### Calculated net spin moment per atom, volume per atom and density for crystals that contain manganese

I ran PBEsol calculations in GPAW 26.7.0 for 14 crystals that contain manganese, and the table gives their net spin moment per atom, volume per atom and density. Mean atomic masses are taken from the formulas and are not calculated results.

| crystal | structure | net moment per atom (μB) | volume per atom (Å³) | mean atomic mass (u) | density (g/cm³) |
|---|---|---|---|---|---|
| ScMn3S4 | R-3m | 0.00 | 16.305 | 42.3 | 4.30 |
| Mn2AlB2 | Cmmm | 0.13 | 8.903 | 31.7 | 5.91 |
| MnIn2AgS4 | I-42m | 0.52 | 23.467 | 65.1 | 4.61 |
| MnIn2AgSe4 | I-42m | 0.53 | 27.084 | 88.5 | 5.43 |
| Mg2MnZnO4 | P4mm | 0.59 | 9.833 | 29.1 | 4.92 |
| MnAl2 | fluorite | 0.90 | 16.705 | 36.3 | 3.61 |
| MnNi2Ge | Heusler | 0.94 | 11.720 | 61.2 | 8.68 |
| MnS2 | Fd-3m | 0.94 | 17.109 | 39.7 | 3.85 |
| MnGaSe2Br | P2/m | 0.95 | 23.540 | 72.5 | 5.11 |
| MnAlAgPt | F-43m | 0.97 | 14.854 | 96.2 | 10.76 |
| Mn3Ge | P6_3/mmc | 1.09 | 11.574 | 59.4 | 8.52 |
| MnCdTe2 | P4/mmm | 1.17 | 25.011 | 105.6 | 7.01 |
| Mn2Cd2Te3Se | Cm | 1.25 | 30.520 | 99.6 | 5.42 |
| Mn2ZnTe3 | P-3m1 | 1.35 | 21.893 | 93.0 | 7.05 |

In this set, Mn2ZnTe3 has the largest net spin moment per atom and ScMn3S4 the smallest net spin moment per atom, with values of 1.35 μB and 0.00 μB. Where the mean atomic mass is higher, the net spin moment per atom is mostly larger too. ScMn3S4 does not follow this: its mean atomic mass is higher than that of Mg2MnZnO4 (42.3 u against 29.1 u), yet its net spin moment per atom is smaller (0.00 μB against 0.59 μB). I split the table into the 3 crystals that contain tellurium and the others. The mean net spin moment per atom is 1.26 μB in the first group and 0.69 μB in the second.